Films with (100) faces that contain oxygen: ionisation energy and minimum direct gap

Calculated values of ionisation energy and minimum direct gap follow for 13 films with (100) faces that contain oxygen. Method: PBE0@PBE. Program: GPAW. Geometry relaxation was done with a different method, PBEsol, before these calculations.

```
crystal        crystal structure                    film  ionisation energy (eV)  minimum direct gap (eV)
GaPO4(100)                   I-4                   4.9 Å                   9.961                     5.72
AlNO4(100)                  P2_1                   7.8 Å                   9.845                     5.02
GeSnO4(100)                 Cmmm                  12.9 Å                   9.734                     3.10
NbPO5(100)                P4/nmm                  16.1 Å                   9.327                     5.40
SiGeO4(100)               Pmn2_1                   4.2 Å                   8.945                     2.79
HfMoO5(100)               Pmn2_1                   9.6 Å                   8.560                     4.10
AlInO3(100)                 C2/m                  18.9 Å                   8.193                     4.93
ZrHfO4(100)                 Pmmn                   7.1 Å                   7.394                     6.23
Zr3Se2O4(100)                  –  8 Å, Se at the surface                   7.314                     4.06
HfO2(100)               P4_2/nmc                  10.7 Å                   7.286                     6.34
Mg5ZnO6(100)                C2/m                  19.0 Å                   6.796                     5.84
SrCaO4(100)                 I422                   4.9 Å                   5.751                     5.01
Zr4HfO10(100)               I4/m                   8.0 Å                   5.583                     3.13
```

There is no clear trend between the ionisation energy and the minimum direct gap here. A similar ionisation energy does not mean a similar minimum direct gap. Zr3Se2O4(100) and HfO2(100) show 7.314 eV and 7.286 eV, but 4.06 eV and 6.34 eV. The minimum direct gap of HfO2(100) is the largest in the set (6.34 eV). The minimum direct gap of SiGeO4(100) is the smallest (2.79 eV).